I calculated the volume per atom and Young's modulus of 9 crystals of four elements with PBE, using VASP, and collected the results in the following table.

| crystal | structure | volume per atom (Å³) | Young's modulus (GPa) |
|---|---|---|---|
| Rb2Mg2BiSb | P4mm | 35.9 | 30.20 |
| Ga3SbAsP | Imm2 | 24.7 | 92.20 |
| Cs2HgPbF6 | P4/mmm | 22.0 | 43.45 |
| HfTiSiGe | Pmma | 16.9 | 91.42 |
| ScGaInN3 | P-3m1 | 11.4 | 246.97 |
| La2AlRuO6 | P4/mmm | 11.8 | 196.80 |
| Na3SbSe2S2 | Fmm2 | 25.7 | 20.50 |
| Zr4Co4Sb3P | P-43m | 18.1 | 196.35 |
| LiNbMoO6 | R3 | 12.3 | 62.12 |

The largest volume per atom in the table was found for Rb2Mg2BiSb, at 35.9 Å³, while the smallest volume per atom was that of ScGaInN3, at 11.4 Å³. Crystals with a higher Young's modulus tended to have a smaller volume per atom.

Ga3SbAsP and LiNbMoO6 went against this. With 92.20 GPa, Ga3SbAsP had a higher Young's modulus than LiNbMoO6, which had 62.12 GPa. Even so, the volume per atom of Ga3SbAsP, 24.7 Å³, was larger than that of LiNbMoO6, 12.3 Å³. Averaged over the 4 crystals that contain antimony, the volume per atom was 26.1 Å³. For the other crystals it was 14.9 Å³.